### Density of states near the Fermi level and formation energy of crystals that contain indium, calculated values

This entry collects the density of states near the Fermi level and formation energy of 6 crystals that contain indium. The values are results of rVV10 calculations performed with Quantum ESPRESSO.

| crystal | DOS within 0.2 eV of the Fermi level (states/eV per atom) | formation energy (eV/atom) |
|---|---|---|
| InP (rock salt) | 0.576 | 0.012 |
| InSe (rock salt) | 0.532 | -0.458 |
| InTe (rock salt) | 0.520 | -0.306 |
| Al2InP3 (P3m1) | 0.365 | 0.120 |
| InAuB2C2 (P-3m1) | 0.364 | 0.409 |
| InN (rock salt) | 0.042 | 0.242 |

At the upper end of the range in formation energy stands InAuB2C2, with 0.409 eV/atom. At the lower end stands InSe, with -0.458 eV/atom. In general, a higher density of states near the Fermi level is accompanied by a lower formation energy, though the relation is not strict. Compare InP and InSe: the density of states near the Fermi level is higher for InP (0.576 states/eV per atom against 0.532 states/eV per atom), whereas the formation energy of InP is higher (0.012 eV/atom against -0.458 eV/atom). This does not follow the tendency.